Listed below are 8 crystals of 5 elements with their mean nearest-neighbour distance and band gap. The values were calculated in the unnamed code at the HISS level. Unlike the other columns, the mean atomic mass followed directly from the chemical formula.

```
crystal               mean nearest-neighbour distance (Å)  band gap (eV)  mean atomic mass (u)
Zn3In3As2PTe3 (Cm)                                   2.50           1.47                  92.0
Al2GaCd3Bi3Te3 (Cm)                                  2.72           0.55                 122.6
Ga2CuAgTe2S2 (C2)                                    2.43           1.88                  78.8
Ag2HgSnTe3S (Cc)                                     2.60           0.68                 118.7
AlGa2Cd3Bi3Te3 (Cm)                                  2.72           0.16                 126.1
Co2Cu2AgAuSn2 (Pmmm)                                 2.62           0.00                  98.4
Hf6Ta2Si2GeC (C2)                                    2.62           0.00                 131.1
ZrHfTiAlN (Amm2)                                     2.29           0.00                  71.7
```

The mean nearest-neighbour distance tended to follow the mean atomic mass. Crystals whose mean atomic mass was higher generally showed a larger mean nearest-neighbour distance. One counterexample was Hf6Ta2Si2GeC, whose mean atomic mass of 131.1 u was higher than that of Al2GaCd3Bi3Te3, at 122.6 u. Its mean nearest-neighbour distance, 2.62 Å, was nevertheless smaller than the 2.72 Å found for Al2GaCd3Bi3Te3.